### Formation energy, density and band gap across crystals that contain sulfur

We ran r2SCAN+SOC calculations in the unnamed plane-wave code on 8 crystals that contain sulfur, and what you see in the table are the resulting formation energy, density and band gap.

```
crystal     structure  formation energy (eV/atom)  density (g/cm³)  band gap (eV)
LiGaSnS4          I-4                      -0.879              3.3           2.75
GaAuSnS4          I-4                      -0.463              5.2           1.15
Zn6Te3Se2S       P31m                      -0.674              5.3           0.66
Y3Sb2S          P-3m1                      -1.674              5.6           0.00
ZnPbSeS           R3m                      -0.576              5.6           0.99
La3Sb2S         P-3m1                      -1.815              6.0           0.00
ScTaS2          P-6m2                      -1.126              6.0           0.00
CdHgTeS        P4/mmm                      -0.272              8.0           0.00
```

The density spans from 3.3 g/cm³ for LiGaSnS4 up to 8.0 g/cm³ for CdHgTeS. Now compare density with band gap: crystals with a higher density mostly have a smaller band gap. If you compare ZnPbSeS with Zn6Te3Se2S, it goes against the trend. ZnPbSeS has the higher density (5.6 g/cm³ against 5.3 g/cm³), and still its band gap (0.99 eV) is larger than that of Zn6Te3Se2S (0.66 eV).